**Crystals of space group C222: minimum optical phonon frequency, formation energy and maximum zone-centre phonon frequency without LO shift**

We calculated the minimum optical phonon frequency, formation energy and maximum zone-centre phonon frequency without LO shift for 17 crystals of space group C222 using SevenNet-0 in SevenNet 0.13.0, and the results are gathered in the table. Unlike the other columns, the mean atomic mass comes from the formula alone and needs no calculation.

\begin{tabular}{lrrrr}
\hline
crystal & min. optical phonon at Γ (cm⁻¹) & formation energy (eV/atom) & max. phonon at Γ, no LO shift (cm⁻¹) & mean atomic mass (u) \\
\hline
AuPdSn8 & 18.8 & -0.182 & 125 & 125 \\
Li4AuPd3Pb4 & 17.6 & -0.305 & 199 & 114 \\
AlIn3Tl2Sb6 & 32.2 & -0.059 & 255 & 126 \\
In6AsP5 & 62.3 & -0.217 & 321 & 77 \\
W2MoSi6 & 75.9 & -0.428 & 326 & 70 \\
Ta4Al11Ni & 10.7 & -0.325 & 337 & 67 \\
Ga6P5N & 83.2 & -0.320 & 341 & 49 \\
In6P5N & 58.0 & -0.090 & 374 & 71 \\
Al4Ga2As4PN & 68.8 & -0.473 & 400 & 49 \\
MgZn3Cd2O6 & 81.2 & -1.499 & 509 & 45 \\
ZrHfNb2O8 & 51.1 & -2.917 & 658 & 49 \\
Zr2HfSiO8 & 86.1 & -3.126 & 830 & 43 \\
Ti2SnO6 & -47.0 & -2.489 & 930 & 34 \\
Ge2SnO6 & -116.4 & -1.511 & 964 & 40 \\
TiGe2O6 & -66.8 & -2.114 & 974 & 32 \\
TiSi2O6 & -28.2 & -2.907 & 1129 & 22 \\
TiC2O6 & -157.2 & -1.579 & 1175 & 19 \\
\hline
\end{tabular}

At -0.059 eV/atom, AlIn3Tl2Sb6 tops the table in formation energy, while Zr2HfSiO8 sits at the bottom with -3.126 eV/atom. Looking down the table, you will see that a higher formation energy mostly comes with a higher mean atomic mass, although not in every case. Zr2HfSiO8 runs against this trend. Its mean atomic mass is higher than that of TiC2O6 (43 u against 19 u), yet its formation energy is lower (-3.126 eV/atom against -1.579 eV/atom). The series TiC2O6 -1.579 eV/atom, TiSi2O6 -2.907 eV/atom, TiGe2O6 -2.114 eV/atom replaces one element by the next one down its group each time. The formation energy does not change in one direction throughout. A word on the phonon frequencies listed here: any negative number marks an imaginary frequency, which tells us the structure is unstable in this form.